**A comparison of minimum direct gap and formation energy among crystals that contain oxygen**

The following table summarises calculated minimum direct gap and formation energy for 9 crystals that contain oxygen, obtained with LAK in VASP.

```
crystal	minimum direct gap (eV)	formation energy (eV/atom)
RbLiSO (P3m1)	0.970	-1.1461
Ba2TaAlO6 (P4/mmm)	1.899	-3.2816
ZnPb2O3 (C2/m)	2.203	-1.3924
Ca3SeO2 (P-3m1)	2.353	-2.7096
Ge2O3 (P2_1/c)	2.394	-1.4908
NaLaTi2O6 (P4/mmm)	2.832	-3.4128
Hf3TiO8 (C222)	3.562	-3.8024
Ba3Y2O5F2 (I4/mmm)	3.925	-3.6454
SrZrO3 (P4mm)	4.419	-3.6156
```

The minimum direct gap and the formation energy broadly move in opposite directions. Where the minimum direct gap is larger, the formation energy is usually lower. Comparing Ge2O3 with Ba2TaAlO6 shows a departure from the tendency: Ge2O3 has the larger minimum direct gap (2.394 eV versus 1.899 eV) but the higher formation energy (-1.4908 eV/atom versus -3.2816 eV/atom).